For 8 crystals of space group P4/mmm, the Debye temperature and linear thermal expansion coefficient at 300 K were calculated in VASP with PBEsol. The results are tabulated here.

```
crystal  elastic Debye temperature (K)  linear thermal expansion at 300 K (×10⁻⁶/K)
Ti2AlRu                            400                                           10
ScZrN2                             800                                            6
BaCaS2                             318                                           18
TiRu2Si                            558                                            7
Ca2TeSe                            285                                           17
NaAgCl2                            219                                           35
TiAl                               567                                            9
NiIrSi4                            376                                            8
```

A higher Debye temperature mostly goes with a smaller linear thermal expansion coefficient at 300 K in this table. Ti2AlRu has a higher Debye temperature than NiIrSi4 (400 K against 376 K). Its linear thermal expansion coefficient at 300 K is nevertheless larger: 10 ×10⁻⁶/K against 8 ×10⁻⁶/K. ScZrN2 has the highest Debye temperature in the table (800 K), and NaAgCl2 has the lowest Debye temperature (219 K).